Crystals of two elements and their density, net spin moment per atom and density of states near the Fermi level

The following table collects calculated values of the density, net spin moment per atom and density of states near the Fermi level for 11 crystals of two elements. Each value was obtained with PBE, as implemented in Quantum ESPRESSO.

```
crystal,structure,density (g/cm³),net moment per atom (μB),DOS within 0.2 eV of the Fermi level (states/eV per atom)
Al2Co,P-3m1,4.6,0.2,0.59
CrTe,rock salt,6.3,2.0,0.44
CrSb,NiAs type,7.0,1.4,0.55
Fe4C,Pm-3m,7.4,1.6,1.02
FeGe,P6/mmm,7.4,0.7,0.79
MnFe3,P4/mmm,8.2,1.9,1.13
ZnCo,WC type,8.4,0.7,1.13
Co6Pd,C2/m,9.4,1.5,1.10
Ni3Pt,P2/m,12.4,0.5,1.39
Ni2Pt,P-3m1,13.5,0.5,1.67
NiPt,I4_1/amd,15.7,0.6,1.40
```

The density of states near the Fermi level ranges from 0.44 states/eV per atom for CrTe to 1.67 states/eV per atom for Ni2Pt. Crystals with a higher density tend to have a higher density of states near the Fermi level as well. The tendency does not hold for Co6Pd and MnFe3: Co6Pd has the higher density, 9.4 g/cm³ against 8.2 g/cm³, but a lower density of states near the Fermi level, 1.10 states/eV per atom against 1.13 states/eV per atom. The mean density of states near the Fermi level is 1.49 states/eV per atom for the 3 crystals that contain platinum. It is 0.84 states/eV per atom for all other crystals in the table.